Below are 11 films that contain magnesium with their surface energy and band gap, all computed at the PBEsol level using GPAW 26.7.0.

| crystal | crystal structure | film | surface energy (J/m²) | band gap (eV) |
|---|---|---|---|---|
| MgHgSe2(11-20) | R3m | 4.3 Å | 0.29 | 2.0 |
| Mg3ZnO4(110) | P4/mmm | 10.6 Å | 0.94 | 2.5 |
| MgSiO3(001) | C2/c | 9.8 Å | 1.10 | 3.1 |
| LiMg7(11-20) | P-6m2 | 7.9 Å | 0.79 | 0.0 |
| MgAl(001) | Fd-3m | 10.6 Å | 0.89 | 0.0 |
| Sr2MgH6(10-10) | P-3m1 | 14.1 Å | 0.74 | 1.6 |
| MgZn2Te3(11-20) | P3m1 | 6.5 Å | 0.35 | 1.7 |
| Mg3Cd(111) | Cu3Au type | 5.1 Å | 0.63 | 0.0 |
| MgZn3S4(11-20) | P3m1 | 9.6 Å | 0.49 | 2.7 |
| Na2MgSn(10-10) | P6_3/mmc | 8.7 Å | 0.70 | 0.0 |
| Mg2PtSi(10-10) | P6_3/mmc | 11.1 Å | 1.54 | 0.0 |

In this set, the surface energy is highest for Mg2PtSi(10-10) (1.54 J/m²) and lowest for MgHgSe2(11-20) (0.29 J/m²). Here the surface energy does not follow the band gap in any obvious way.